Computed band gap and formation energy in crystals that contain caesium

For 9 crystals that contain caesium I calculated the band gap and formation energy with PBE, using Quantum ESPRESSO, and the following table sets out the results. The mean atomic mass is taken from the formula, so it is not a calculated result like the rest of the table.

```json
[
  {"crystal": "CsSrAl7Ge", "structure": "P4mm", "band gap (eV)": 0.0, "formation energy (eV/atom)": -0.072, "mean atomic mass (u)": 48.2},
  {"crystal": "CsAlSiO4", "structure": "P6_3", "band gap (eV)": 4.7, "formation energy (eV/atom)": -2.761, "mean atomic mass (u)": 36.0},
  {"crystal": "CsNbO3", "structure": "cubic perovskite", "band gap (eV)": 1.4, "formation energy (eV/atom)": -2.255, "mean atomic mass (u)": 54.8},
  {"crystal": "CsPbIF2", "structure": "Pmmm", "band gap (eV)": 2.9, "formation energy (eV/atom)": -2.052, "mean atomic mass (u)": 101.0},
  {"crystal": "Cs2Mo", "structure": "Pnma", "band gap (eV)": 0.0, "formation energy (eV/atom)": 1.578, "mean atomic mass (u)": 120.6},
  {"crystal": "Cs2AgPdF6", "structure": "Fm-3m", "band gap (eV)": 0.0, "formation energy (eV/atom)": -1.897, "mean atomic mass (u)": 59.4},
  {"crystal": "Cs2MnNiI6", "structure": "P-3m1", "band gap (eV)": 0.6, "formation energy (eV/atom)": -0.922, "mean atomic mass (u)": 114.1},
  {"crystal": "Cs3K2Cl5", "structure": "P4/mmm", "band gap (eV)": 4.9, "formation energy (eV/atom)": -1.939, "mean atomic mass (u)": 65.4},
  {"crystal": "CsFeMoP2", "structure": "I-4m2", "band gap (eV)": 0.0, "formation energy (eV/atom)": -0.413, "mean atomic mass (u)": 69.3}
]
```

On the whole, crystals with a higher formation energy have a smaller band gap, though the rule is not strict. I would point to Cs3K2Cl5 and CsNbO3 as a case that goes against this. Although Cs3K2Cl5 has the higher formation energy (-1.939 eV/atom, compared with -2.255 eV/atom), its band gap (4.9 eV) is larger than that of CsNbO3 (1.4 eV). Calculations with PBE usually underestimate band gaps compared with measurement.